**Calculated values: density, formation energy and volume per atom of crystals of space group P-3m1**

The table below lists density, formation energy and volume per atom for 14 crystals of space group P-3m1, calculated with PET-MAD-S 1.6+D3(BJ) in UPET 0.3.1. Mean atomic mass is fixed by composition and is listed for reference, not as a result.

| crystal | mean atomic mass (u) | density (g/cm³) | formation energy (eV/atom) | volume per atom (Å³) |
|---|---|---|---|---|
| BaCa2F6 | 37 | 3.97 | -4.24 | 15.40 |
| Cs2GeF6 | 50 | 4.74 | -3.06 | 17.61 |
| K2GeF6 | 29 | 3.58 | -3.06 | 13.65 |
| YSc2N3 | 37 | 5.00 | -2.18 | 12.23 |
| Sc2AlN3 | 26 | 4.34 | -2.01 | 10.13 |
| Ca2NCl | 32 | 2.88 | -1.84 | 18.71 |
| Hf3Se2S4 | 91 | 6.51 | -1.78 | 23.29 |
| HfSeS | 97 | 6.75 | -1.72 | 23.73 |
| CaPb3I8 | 140 | 5.53 | -1.28 | 41.94 |
| Mg6Te5Se | 72 | 4.83 | -1.08 | 24.73 |
| YInN2 | 58 | 7.16 | -1.05 | 13.44 |
| W2TeS3 | 99 | 8.34 | -0.72 | 19.64 |
| ZrSn3Se8 | 90 | 5.74 | -0.69 | 26.02 |
| GaInSe2 | 86 | 5.29 | -0.65 | 26.87 |

The highest formation energy in the table belongs to GaInSe2 (-0.65 eV/atom), the lowest to BaCa2F6 (-4.24 eV/atom). There is a positive tendency between density and formation energy. Where the density is higher, the formation energy is mostly higher too. The tendency breaks for HfSeS and GaInSe2. Although the density of HfSeS (6.75 g/cm³) is higher than that of GaInSe2 (5.29 g/cm³), the formation energy of HfSeS (-1.72 eV/atom) is lower than that of GaInSe2 (-0.65 eV/atom). Splitting the table, the 3 crystals that contain fluorine average -3.45 eV/atom in formation energy, against -1.36 eV/atom for all others.